The following 6 crystals of space group Imm2 that contain nitrogen are listed with their band gap and effective hole mass, as calculated with r2SCAN+rVV10 in the program VASP 6.6.1.

| crystal | band gap (eV) | hole mass (mₑ) |
|---|---|---|
| B4P3N | 0.49 | 0.340 |
| YScGaN3 | 1.33 | 0.495 |
| As3N5 | 1.62 | 1.397 |
| LuYGaN3 | 1.53 | 0.455 |
| B4PN3 | 1.72 | 0.788 |
| Ge2N2O | 3.18 | 1.370 |

As a rule, the crystals with the larger effective hole mass are also those whose band gap is larger. One counterexample is YScGaN3, whose effective hole mass of 0.495 mₑ is larger than that of LuYGaN3 (0.455 mₑ), although its band gap, 1.33 eV, is smaller than the 1.53 eV of LuYGaN3. Of the crystals in the table, As3N5 has the largest effective hole mass at 1.397 mₑ, and B4P3N has the smallest, at 0.340 mₑ.